Density of states near the Fermi level and mean nearest-neighbour distance of crystals of space group Pmmm from calculation

Calculations with LDA in VASP provided the density of states near the Fermi level and mean nearest-neighbour distance of the 16 crystals of space group Pmmm listed here.

```
crystal      DOS within 0.2 eV of the Fermi level (states/eV per atom)  mean nearest-neighbour distance (Å)
TiFeNi4Pt2                                                       0.684                                2.543
LiAlPbBi2                                                        0.517                                2.872
CoNi4PdPt2                                                       1.485                                2.504
Pt3SnS4                                                          0.188                                2.333
ZrTa3C4                                                          0.321                                2.218
PtIrWMo                                                          0.608                                2.711
MnFeCo3Pd3                                                       1.313                                2.510
AlCuPbAs2                                                        0.358                                2.589
MnFeCo3Ni3                                                       1.294                                2.403
Pt3GeS4                                                          0.198                                2.311
AlAgPbAs2                                                        0.373                                2.648
Mg2Co3Ni3C2                                                      0.577                                1.999
MnFe2Ni2Pd3                                                      1.143                                2.518
CrFeNi4Pt2                                                       1.182                                2.530
Cu2SeBr2                                                         0.745                                2.318
HfTa3C4                                                          0.314                                2.216
```

Among these crystals, the density of states near the Fermi level is highest for CoNi4PdPt2, at 1.485 states/eV per atom, and lowest for Pt3SnS4, at 0.188 states/eV per atom. For these crystals, the density of states near the Fermi level and the mean nearest-neighbour distance appear unrelated. The 3 crystals that contain palladium have a mean density of states near the Fermi level of 1.314 states/eV per atom. For the others, the mean is 0.566 states/eV per atom.